Density of states near the Fermi level and Fermi velocity of crystals that contain titanium

In this example, 12 crystals that contain titanium are compared. Their density of states near the Fermi level and Fermi velocity were calculated with PW91, using SIESTA. For the relaxation of the crystal structures, which was done before these calculations, PBE had been used. The mean atomic mass is not calculated in the same way as the other columns. It is obtained from the formula alone.

| crystal | structure | DOS within 0.2 eV of the Fermi level (states/eV per atom) | mean Fermi velocity (×10⁵ m/s) | mean atomic mass (u) |
|---|---|---|---|---|
| ZrTiN2 | P4/mmm | 0.43 | 7.100 | 41.8 |
| Ti2CN | P4/mmm | 0.32 | 5.950 | 30.4 |
| TiNbSi2 | Immm | 0.48 | 5.294 | 49.2 |
| ZrTiC2 | P4/mmm | 0.15 | 4.830 | 40.8 |
| TiCdNiCu | P4mm | 0.47 | 4.168 | 70.6 |
| TiGaNiCu | P4mm | 0.52 | 3.613 | 60.0 |
| TiNbN2 | P-6m2 | 0.47 | 3.579 | 42.2 |
| TiCrH | Amm2 | 0.80 | 3.291 | 33.6 |
| TiMnCo2 | Heusler | 0.47 | 3.133 | 55.2 |
| TiAl2Co | P4/mmm | 0.78 | 3.113 | 40.2 |
| TiZnNiCu | P4mm | 0.74 | 3.050 | 58.9 |
| TiNbC2 | P-6m2 | 0.67 | 2.824 | 41.2 |

The density of states near the Fermi level ranges from 0.15 states/eV per atom for ZrTiC2 to 0.80 states/eV per atom for TiCrH. A higher density of states near the Fermi level mostly goes with a lower Fermi velocity in this table, but not in every case. The trend does not hold everywhere. Compared with TiMnCo2, TiGaNiCu has a higher density of states near the Fermi level (0.52 states/eV per atom against 0.47 states/eV per atom), but its Fermi velocity is higher (3.613 ×10⁵ m/s against 3.133 ×10⁵ m/s).